Maximum shift of a host atom and gap between filled and empty levels of point defects in crystals that contain zinc, a worked exercise

Here 16 point defects in crystals that contain zinc are set out with their maximum shift of a host atom and gap between filled and empty levels. None of these figures is measured: each was computed with PBEsol in VASP.

```json
[
  {"crystal": "ZnGa4CdO8", "crystal structure": "F-43m", "defect": "Zn-on-Ga antisite, cell of 28 atoms", "max. shift of a host atom (Å)": 0.07, "gap between filled and empty levels (eV)": 0.00},
  {"crystal": "MgZnCdS3", "crystal structure": "P3m1", "defect": "Mg-on-Zn antisite, cell of 24 atoms", "max. shift of a host atom (Å)": 0.08, "gap between filled and empty levels (eV)": 1.83},
  {"crystal": "Mg2ZnO3", "crystal structure": "P-3m1", "defect": "Zn vacancy, cell of 23 atoms", "max. shift of a host atom (Å)": 0.09, "gap between filled and empty levels (eV)": 0.00},
  {"crystal": "Zn2SeS", "crystal structure": "R3m", "defect": "Se-on-S antisite (site 2 of 2), cell of 32 atoms", "max. shift of a host atom (Å)": 0.11, "gap between filled and empty levels (eV)": 1.39},
  {"crystal": "ZnCdHgSe3", "crystal structure": "Imm2", "defect": "Zn vacancy, cell of 29 atoms", "max. shift of a host atom (Å)": 0.12, "gap between filled and empty levels (eV)": 0.00},
  {"crystal": "Zn6Te5S", "crystal structure": "P-4m2", "defect": "Zn interstitial, cell of 25 atoms", "max. shift of a host atom (Å)": 0.12, "gap between filled and empty levels (eV)": 0.00},
  {"crystal": "MgZnCd2S4", "crystal structure": "P3m1", "defect": "Cd-on-Zn antisite, +0.5% biaxial strain in the (0001) plane, cell of 32 atoms", "max. shift of a host atom (Å)": 0.15, "gap between filled and empty levels (eV)": 1.54},
  {"crystal": "ZnCu2GeS4", "crystal structure": "I-42m", "defect": "Ge vacancy, cell of 31 atoms", "max. shift of a host atom (Å)": 0.19, "gap between filled and empty levels (eV)": 0.00},
  {"crystal": "MgZn3O4", "crystal structure": "Pm", "defect": "Li interstitial, cell of 33 atoms", "max. shift of a host atom (Å)": 0.22, "gap between filled and empty levels (eV)": 0.00},
  {"crystal": "Mg5ZnS6", "crystal structure": "C2/m", "defect": "Mg-on-S antisite (next to 6 Mg), cell of 24 atoms", "max. shift of a host atom (Å)": 0.26, "gap between filled and empty levels (eV)": 0.00},
  {"crystal": "TiZn2O4", "crystal structure": "P4_322", "defect": "H interstitial, cell of 29 atoms", "max. shift of a host atom (Å)": 0.34, "gap between filled and empty levels (eV)": 0.00},
  {"crystal": "Ti3Zn2O8", "crystal structure": "R-3m", "defect": "O vacancy (4-fold site), cell of 25 atoms", "max. shift of a host atom (Å)": 0.37, "gap between filled and empty levels (eV)": 0.86},
  {"crystal": "ZnTe", "crystal structure": "zinc blende", "defect": "Te-on-Zn antisite, cell of 32 atoms", "max. shift of a host atom (Å)": 0.43, "gap between filled and empty levels (eV)": 0.86},
  {"crystal": "Mg3Zn2CdSe6", "crystal structure": "P3m1", "defect": "Se vacancy (site 2 of 6), cell of 35 atoms", "max. shift of a host atom (Å)": 0.62, "gap between filled and empty levels (eV)": 1.29},
  {"crystal": "ZnO", "crystal structure": "zinc blende", "defect": "O interstitial, cell of 33 atoms", "max. shift of a host atom (Å)": 0.71, "gap between filled and empty levels (eV)": 0.46},
  {"crystal": "ZnCdW2O8", "crystal structure": "P2", "defect": "O vacancy (site 1 of 4), cell of 23 atoms", "max. shift of a host atom (Å)": 0.86, "gap between filled and empty levels (eV)": 1.41}
]
```

The largest maximum shift of a host atom in the table belongs to the O vacancy in ZnCdW2O8, at 0.86 Å, and the smallest to the Zn-on-Ga antisite in ZnGa4CdO8, at 0.07 Å. Setting the maximum shift of a host atom against the gap between filled and empty levels, we find no consistent pattern in these crystals. Of the crystals listed, 6 contain sulfur. Their mean maximum shift of a host atom is 0.15 Å, against 0.38 Å for the others.